## Computed values of maximum zone-centre phonon frequency without LO shift, minimum optical phonon frequency and band gap for crystals of space group R-3m that contain tellurium

VASP 6.6.1 calculations with PBE provided the maximum zone-centre phonon frequency without LO shift, minimum optical phonon frequency and band gap of the 8 crystals of space group R-3m that contain tellurium in the table.

| crystal | max. phonon at Γ, no LO shift (cm⁻¹) | min. optical phonon at Γ (cm⁻¹) | band gap (eV) |
|---|---|---|---|
| Sn2TeSe | 121.78 | -33.1 | 0.0 |
| KBiTe2 | 123.60 | 62.3 | 1.1 |
| TlSbTe2 | 129.52 | 38.2 | 0.2 |
| LuTlTe2 | 133.03 | 37.9 | 0.7 |
| GeSnTe2 | 135.01 | -62.5 | 0.3 |
| NaYbTe2 | 155.59 | 90.0 | 1.3 |
| Pb5TeS4 | 219.51 | 19.8 | 0.5 |
| Sr2TeO | 237.57 | 83.5 | 1.1 |

A higher minimum optical phonon frequency tends to accompany a larger band gap, though not in every case. TlSbTe2 and Pb5TeS4 are one exception. TlSbTe2 has the higher minimum optical phonon frequency of the two, 38.2 cm⁻¹ compared with 19.8 cm⁻¹, while its band gap, 0.2 eV, is smaller than that of Pb5TeS4, 0.5 eV. Of the crystals listed, NaYbTe2 has the largest band gap (1.3 eV) and Sn2TeSe the smallest (0.0 eV).

The phonon frequencies in the table include negative values, which stand for imaginary frequencies. The structure is accordingly not stable in this form.